Calculations with PET-OMAD-S in UPET give the entropy at 298 K and lattice parameter c of the 6 crystals of space group P-42m listed in the table below.

| crystal | entropy at 298 K (J/(K·mol of atoms)) | c (Å) |
|---|---|---|
| AlGaIn2Sb4 | 40.6 | 6.35 |
| In4SbAs2P | 39.2 | 6.13 |
| AlGaIn2As4 | 35.8 | 5.91 |
| Al4SbAs2P | 28.1 | 5.74 |
| Ga4SbAs2P | 33.3 | 5.71 |
| Al2GaInP4 | 26.0 | 5.55 |

Of all the crystals in the table, AlGaIn2Sb4 has the highest entropy at 298 K, 40.6 J/(K·mol of atoms), and Al2GaInP4 the lowest, 26.0 J/(K·mol of atoms). Crystals with a larger lattice parameter c tend to have a higher entropy at 298 K as well, though the rule is not without exceptions. Exceptions exist, and Al4SbAs2P and Ga4SbAs2P provide one. Although Al4SbAs2P has the larger lattice parameter c of the two, 5.74 Å against 5.71 Å, its entropy at 298 K of 28.1 J/(K·mol of atoms) is lower than that of Ga4SbAs2P, 33.3 J/(K·mol of atoms).